The following table holds calculated minimum direct gaps for 13 crystals that contain silicon. The calculations used PBEsol and were run in GPAW. The structures entering these calculations are those obtained earlier by relaxation with r2SCAN. Unlike the other columns, the mean atomic mass is taken from the formula, not from the calculations.

\begin{tabular}{lrrr}
\hline
crystal & structure & minimum direct gap (eV) & mean atomic mass (u) \\
\hline
SiCO4 & P-6m2 & 6.0 & 17.3 \\
LiSi2N3 & Cmc2\_1 & 5.6 & 17.5 \\
Si2N2O & Cmc2\_1 & 5.2 & 20.0 \\
Si2GeO6 & C222 & 4.8 & 25.0 \\
TiSi2O6 & C2 & 4.2 & 22.2 \\
Si2GeN4 & P2\_1/m & 3.8 & 26.4 \\
MgSiN2 & I-42d & 3.6 & 20.1 \\
Si3SnO8 & Pmmm & 2.9 & 27.6 \\
HfSi2SnO8 & Imm2 & 2.7 & 40.1 \\
Si3SnC2 & P321 & 1.3 & 37.8 \\
AlSiP3 & Pnma & 1.3 & 29.6 \\
HfTiSi2S8 & I-4m2 & 1.0 & 44.9 \\
SiGe & P-6m2 & 0.5 & 50.4 \\
\hline
\end{tabular}

- Of the crystals in the table, SiCO4 has the largest minimum direct gap, 6.0 eV, and SiGe the smallest minimum direct gap, 0.5 eV.
- On the whole, a larger minimum direct gap goes with a lower mean atomic mass.
- Compare Si2GeO6 and MgSiN2: the first has the larger minimum direct gap, 4.8 eV against 3.6 eV, but its mean atomic mass is higher, 25.0 u against 20.1 u.